Effective hole mass, effective electron mass, band gap and density of crystals of three elements

For 8 crystals of three elements, PBE calculations in VASP yield the effective hole mass, effective electron mass, band gap and density shown in the table.

```
crystal                     hole mass (mₑ)  electron mass (mₑ)  band gap (eV)  density (g/cm³)
ScTaO4 (Pc)                          2.622                 1.3          2.954             7.19
Zn3PbTe4 (P3m1)                      0.361                 0.5          0.789             5.68
In2TeS (Fdd2)                        0.529                 0.5          0.967             5.19
MgZn4O5 (I-4m2)                      0.600                 0.2          1.024             4.92
Zn2Al2O5 (P6_3/mmc)                  1.140                 0.3          1.994             4.63
BaNa2S2 (P-3m1)                      0.994                 0.3          2.954             3.00
RbSnCl3 (cubic perovskite)           0.101                 0.2          0.938             2.95
CaSO3 (Pnma)                         2.598                 1.3          4.393             2.78
```

A larger band gap usually goes with a larger effective hole mass in this set. The trend fails for BaNa2S2 against Zn2Al2O5: BaNa2S2 leads in band gap (2.954 eV against 1.994 eV), but its effective hole mass is smaller (0.994 mₑ against 1.140 mₑ).